The table below lists 12 films that contain gallium with their ionisation energy, minimum direct gap and electron affinity. All values were calculated with PBE+D3(BJ) in GPAW 26.7.0. The structures used here come from an earlier relaxation with PBEsol.

| crystal | crystal structure | film | ionisation energy (eV) | minimum direct gap (eV) | electron affinity (eV) |
|---|---|---|---|---|---|
| GaInO3(100) | C2/m | 19.1 Å | 6.7 | 1.7 | 5.0 |
| Ga2O3(100) | C2/m | 6.0 Å | 7.2 | 2.3 | 4.9 |
| GaIn2P3(100) | I-4m2 | 6.1 Å | 5.2 | 0.9 | 4.7 |
| GaAlP2(11-20) | P3m1 | 5.8 Å | 5.6 | 1.4 | 4.5 |
| Al3GaP4(010) | Cm | 5.8 Å | 5.7 | 1.3 | 4.4 |
| AlGa2N3(010) | Imm2 | 4.7 Å | 5.4 | 1.8 | 4.0 |
| AlGaInSb3(010) | Imm2 | 8.9 Å | 4.6 | 0.6 | 4.0 |
| GaSb(10-10) | wurtzite | 7.5 Å | 4.5 | 0.7 | 4.0 |
| Ga2InAs2P(100) | Imm2 | 8.1 Å | 5.0 | 1.2 | 3.9 |
| Ga2AsP(010) | Cm | 17.6 Å | 5.0 | 1.4 | 3.8 |
| GaP(110) | zinc blende | 3.8 Å | 5.5 | 2.2 | 3.6 |
| GaAlN2(11-20) | P3m1 | 6.3 Å | 5.9 | 2.3 | 3.5 |

Crystals with a larger minimum direct gap mostly have a higher ionisation energy as well. This does not hold for AlGa2N3(010) and Al3GaP4(010). The minimum direct gap of AlGa2N3(010) is larger (1.8 eV against 1.3 eV), but its ionisation energy of 5.4 eV is lower than the 5.7 eV of Al3GaP4(010).